# The volume per atom and density of crystals of space group P6/mmm

This table collects calculated values of volume per atom and density for 10 crystals of space group P6/mmm. The calculations used RPBE as implemented in VASP. Unlike the other columns, the mean atomic mass requires no calculation beyond the formula.

```
crystal	mean atomic mass (u)	volume per atom (Å³)	density (g/cm³)
Cu	63.55	12.7	8.31
ZrNi3	66.83	16.8	6.60
Zr	91.22	23.7	6.40
Ru	101.07	14.3	11.71
Pd	106.42	16.1	10.96
In	114.82	29.2	6.52
Cs	132.91	132.6	1.67
Ba	137.33	69.9	3.26
W	183.84	16.8	18.17
Au	196.97	18.9	17.32
```

The density and the volume per atom broadly run in opposite directions. The tendency does not hold for W and Cu. Although the density is higher for W, at 18.17 g/cm³ compared with 8.31 g/cm³, its volume per atom of 16.8 Å³ is larger than the 12.7 Å³ of Cu. The atoms in W occupy more room than those in Cu. They are also heavier, with a mean mass of 183.84 u against 63.55 u. The mass difference is the larger effect, and it makes W the denser crystal. Among these crystals, W reaches the highest density. The crystal with the lowest density is Cs.